Table of longitudinal speed of sound, elastic constant C13, maximum zone-centre phonon frequency without LO shift and elastic constant C11 for crystals of space group P4/mmm

For 10 crystals of space group P4/mmm, the longitudinal speed of sound, elastic constant C13, maximum zone-centre phonon frequency without LO shift and elastic constant C11 were calculated with SevenNet-0 in SevenNet and are given in the table.

```
crystal	longitudinal speed of sound (km/s)	C13 (GPa)	max. phonon at Γ, no LO shift (cm⁻¹)	C11 (GPa)
Ba2Hf3PbO9	5.704	91.77	736.57	306.94
K2NbBiO6	6.245	33.79	615.66	260.27
BaSrPb2O6	4.553	44.52	587.43	211.41
HfTaO4	5.814	146.85	573.04	366.59
SrRu2PbO6	5.183	136.55	485.63	193.82
Al2CuIrRu2	5.108	190.85	351.08	246.02
Zr2SeN	6.035	134.55	331.44	243.61
CrNi2Mo	6.426	219.98	287.75	420.32
YVRu2	4.980	131.23	268.27	235.91
Mg6CdSn	3.712	32.32	203.51	52.48
```

Crystals with a higher longitudinal speed of sound tend to have a higher elastic constant C11 as well. K2NbBiO6 does not follow this tendency. Compared with HfTaO4, it has the higher longitudinal speed of sound (6.245 km/s against 5.814 km/s), but the lower elastic constant C11 (260.27 GPa against 366.59 GPa).